This table holds distance to the site's neighbours and maximum gap near the Fermi level of 11 point defects in crystals that contain indium, all worked out by calculation in SIESTA with PBE.

\begin{tabular}{lrrrr}
\hline
crystal & crystal structure & defect & mean distance to neighbours (Å) & max. gap near the Fermi level (eV) \\
\hline
GaInSeS & – & Br-doped, sheet, cell of 36 atoms & 2.777 & 1.280 \\
GaIn3P4 & Amm2 & 6.25\% Se & 2.730 & 0.314 \\
In5AsP4 & I-4m2 & 10\% Cd & 2.592 & 0.263 \\
AlInP2 & P3m1 & 11.1\% Zn & 2.457 & 1.284 \\
Sc4AlInN6 & Cm & 25\% Cd & 2.385 & 1.853 \\
Sc4Al2InN7 & R3m & 4.76\% O & 2.277 & 0.877 \\
ZnIn2O4 & spinel & 12.5\% Ge & 2.026 & 0.897 \\
InHF2 & P4/mmm & Zr-doped, cell of 32 atoms & 1.985 & 1.467 \\
InHO2 & Pmn2\_1 & P-doped, cell of 32 atoms & 1.910 & 0.593 \\
In2O3 & R-3c & 12.5\% Si & 1.894 & 0.536 \\
ScInSi2O7 & C2 & N-doped, cell of 33 atoms & 1.702 & 1.656 \\
\hline
\end{tabular}

No clear pattern links the distance to the site's neighbours to the maximum gap near the Fermi level among these crystals. The smallest maximum gap near the Fermi level is that of In5AsP4 with 10% Cd, 0.263 eV. The largest is that of Sc4AlInN6 with 25% Cd, 1.853 eV.